### Calculated density of states near the Fermi level and maximum atomic spin moment of crystals that contain titanium

For 7 crystals that contain titanium, density of states near the Fermi level and maximum atomic spin moment were computed with GPAW 26.7.0 at the PBEsol level and are collected below.

```
crystal	structure	DOS within 0.2 eV of the Fermi level (states/eV per atom)	max. spin moment of an atom (μB)
LuTiAl2O6	P4/mmm	0.291	0.88
Ti2Al5Co	P4/mmm	0.600	0.81
TiCoO3	R-3	0.664	2.49
Ti2Ta2NiRu5	P4mm	0.728	0.35
Ti2Ta2Co5Ni	P4mm	1.086	1.06
TiAg3	Cu3Au type	1.385	1.10
TiCo4W	F-43m	1.565	0.34
```

The largest maximum atomic spin moment in the table belongs to TiCoO3 (2.49 μB), the smallest to TiCo4W (0.34 μB). We see no systematic dependence of density of states near the Fermi level on maximum atomic spin moment here. As with any such calculation, the results leave open whether all of these crystals can be made. Several exist only on paper.